This table covers 8 films with (100) faces that contain tin. Their surface energy, density of states near the Fermi level and work function were calculated in GPAW at the LDA level.

| crystal | crystal structure | film | surface energy (J/m²) | DOS within 0.2 eV of the Fermi level (states/eV per atom) | work function (eV) |
|---|---|---|---|---|---|
| MnGaSn(100) | P4/nmm | 4.0 Å | 1.3 | 0.66 | 4.549 |
| Si2Ge2SnC(100) | Imm2 | 5.6 Å | 1.3 | 0.31 | 4.987 |
| Cu3Sn(100) | Pmmn | 8.4 Å | 1.2 | 0.31 | 4.902 |
| MoSnO4(100) | Cmmm | 6.6 Å | 0.8 | 0.60 | 4.773 |
| MgSn(100) | Pmmn | 10.6 Å | 0.6 | 0.44 | 3.979 |
| Sc2Ni2Sn(100) | P4/mbm | 7.0 Å | 1.8 | 0.72 | 3.727 |
| Ag3Sn(100) | Pmmn | 9.5 Å | 0.9 | 0.24 | 4.834 |
| Ag2PdSn(100) | Pmmn | 9.2 Å | 1.1 | 0.37 | 4.934 |

The largest work function in the table belongs to Si2Ge2SnC(100) (4.987 eV), the smallest to Sc2Ni2Sn(100) (3.727 eV). Broadly, a larger work function goes with a lower density of states near the Fermi level in this set. Compare Ag2PdSn(100) and Ag3Sn(100): Ag2PdSn(100) has the larger work function, 4.934 eV against 4.834 eV, yet its density of states near the Fermi level of 0.37 states/eV per atom is higher than the 0.24 states/eV per atom found for Ag3Sn(100).